The 11 crystals of space group R3 in the table are listed with their density of states near the Fermi level and maximum atomic spin moment. These were obtained from calculations with PBE in FLEUR MaX-R8.1. Before these calculations, the structures were relaxed with PBEsol.

```
crystal	DOS within 0.2 eV of the Fermi level (states/eV per atom)	max. spin moment of an atom (μB)
Co3RuSi4	0.556	0.3
Fe4Si3Sn	0.845	1.4
Fe4Si3Pb	0.831	1.5
Fe3RuSn4	0.929	1.7
Co3Ni3Pd	1.030	1.8
Co3PdPt3	1.009	1.9
Fe3RuPb4	0.614	2.5
Fe3PdIr3	1.223	2.5
Fe3Co3Pd	0.829	2.6
Fe3PdPt3	0.851	2.9
TiFe2BiO6	0.735	3.5
```

In this table, the maximum atomic spin moment and the density of states near the Fermi level show no clear relation. The 5 crystals that contain palladium have a mean density of states near the Fermi level of 0.988 states/eV per atom. The others have a mean of 0.752 states/eV per atom. Highest value of density of states near the Fermi level: Fe3PdIr3, 1.223 states/eV per atom. Lowest value: Co3RuSi4, 0.556 states/eV per atom.